The table below lists 16 crystals that contain gold with their bulk modulus, longitudinal speed of sound and transverse speed of sound. All values were calculated with PBE in the unnamed plane-wave code.

| crystal | structure | bulk modulus (GPa) | longitudinal speed of sound (km/s) | transverse speed of sound (km/s) |
|---|---|---|---|---|
| Ti6AgAu | Fm-3m | 122.0 | 4.5 | 1.613 |
| LuSc3Au4Sn4 | P-43m | 88.1 | 4.0 | 2.161 |
| InAuSb2 | R3m | 45.4 | 2.7 | 0.714 |
| CoAu3 | Cu3Au type | 136.6 | 3.1 | 1.030 |
| Au3Pd | Cu3Au type | 146.0 | 3.2 | 1.159 |
| AgAu7 | Fm-3m | 134.0 | 3.1 | 1.234 |
| Au2O3 | Fdd2 | 83.0 | 3.6 | 1.952 |
| Co2Au | I4/mmm | 166.8 | 4.3 | 2.125 |
| Ni2AuSn | P4/mmm | 146.8 | 4.1 | 1.842 |
| Rb2LiAu3 | P-3m1 | 16.4 | 2.1 | 1.126 |
| CoAu | P4/mmm | 158.7 | 4.0 | 1.908 |
| TiAu2MoO6 | P4/mmm | 179.9 | 5.3 | 2.348 |
| RbLi2Au3 | P-3m1 | 26.8 | 2.3 | 1.221 |
| AuPd3 | Cu3Au type | 161.4 | 4.1 | 1.856 |
| KNaAu2S2 | Amm2 | 10.8 | 1.8 | 0.935 |
| InAuSn2 | P-3m1 | 39.5 | 2.6 | 1.175 |

If you compare pairs of crystals, the one with the higher transverse speed of sound mostly also has the higher longitudinal speed of sound. An example that breaks the pattern: LuSc3Au4Sn4 (transverse speed of sound 2.161 km/s, longitudinal speed of sound 4.0 km/s) and Ti6AgAu (transverse speed of sound 1.613 km/s, longitudinal speed of sound 4.5 km/s). Although the transverse speed of sound of LuSc3Au4Sn4 is higher, its longitudinal speed of sound is lower.